Crystals of space group Pmn2_1: minimum direct gap and volume per atom

Here we report the minimum direct gap and volume per atom for 8 crystals of space group Pmn2_1, all calculated with PBE using CP2K 2026.2.

| crystal | minimum direct gap (eV) | volume per atom (Å³) |
|---|---|---|
| HfGeO4 | 1.74 | 11.2 |
| NbAlO4 | 2.39 | 13.5 |
| YTaO4 | 4.57 | 22.0 |
| AlGaO3 | 2.32 | 14.6 |
| TiGeO4 | 1.48 | 10.3 |
| SnSiO4 | 1.56 | 10.3 |
| LaTaO4 | 4.32 | 24.6 |
| ScTaO4 | 4.20 | 19.6 |

The volume per atom rises steadily as one element moves down its group: ScTaO4 19.6 Å³, YTaO4 22.0 Å³, LaTaO4 24.6 Å³. The volume per atom and the minimum direct gap tend to rise together: a larger volume per atom usually comes with a larger minimum direct gap. AlGaO3 breaks the pattern relative to NbAlO4. Its volume per atom is larger (14.6 Å³ against 13.5 Å³), while its minimum direct gap is smaller (2.32 eV against 2.39 eV). Averaged over the 3 crystals that contain tantalum, the volume per atom comes to 22.1 Å³. The other crystals give a mean of 12.0 Å³.

The volumes here come from PBE, which usually makes them slightly larger than measured. The densities are therefore slightly too low.